The defect formation energy and maximum gap near the Fermi level of 15 point defects in crystals that contain oxygen were calculated with PBEsol, using VASP, and are collected in the table.

| crystal | crystal structure | defect | defect formation energy (eV) | max. gap near the Fermi level (eV) |
|---|---|---|---|---|
| AlIn2Cu3O6 | C2/m | Al-on-Cu antisite (4-fold site), cell of 36 atoms | -0.722 | 0.461 |
| MgZnO2 | R-3m | O vacancy, cell of 51 atoms | 5.190 | 1.839 |
| GaInO3 | R3c | In vacancy, cell of 39 atoms | 8.700 | 1.583 |
| SiGeSn2O8 | C2 | O vacancy (site 3 of 4), cell of 23 atoms | 3.397 | 2.721 |
| CaSO4 | P6_222 | S interstitial, cell of 37 atoms | 2.605 | 1.986 |
| Mg3ZnO4 | R-3m | O vacancy (next to 3 Mg and 3 Zn), cell of 31 atoms | 5.338 | 2.046 |
| AlCuMo2O8 | P2 | Al-on-Mo antisite (4-fold site), cell of 24 atoms | 1.128 | 1.364 |
| YGaO3 | R32 | Ga-on-Y antisite, cell of 40 atoms | 3.817 | 2.863 |
| AlGaIn2O6 | P-6m2 | O vacancy (next to 3 Al), cell of 29 atoms | 6.198 | 0.808 |
| Ba3Zr2HfO9 | Cmmm | O vacancy (site 1 of 4), cell of 29 atoms | 6.785 | 2.538 |
| PbTiO3 | P2_1/m | O vacancy (1-fold site), cell of 29 atoms | 4.851 | 1.708 |
| La5YO9 | Cm | Li interstitial, cell of 31 atoms | 1.855 | 3.200 |
| Cr2O3 | R-3c | Cr interstitial, cell of 41 atoms | 3.901 | 0.536 |
| GeSn3O8 | Cmmm | Sn vacancy (site 1 of 2), cell of 23 atoms | 11.715 | 1.149 |
| VO2 | Pnma | F interstitial, cell of 25 atoms | -2.587 | 1.344 |

In this set, maximum gap near the Fermi level and defect formation energy do not appear to be related in any clear way. The 3 crystals that contain aluminium have a mean maximum gap near the Fermi level of 0.878 eV, the others one of 1.959 eV. The Li interstitial in La5YO9 has the largest maximum gap near the Fermi level in the table (3.200 eV), and the Al-on-Cu antisite in AlIn2Cu3O6 the smallest maximum gap near the Fermi level (0.461 eV). The energies given are for neutral defects, where atoms are exchanged with the pure elements.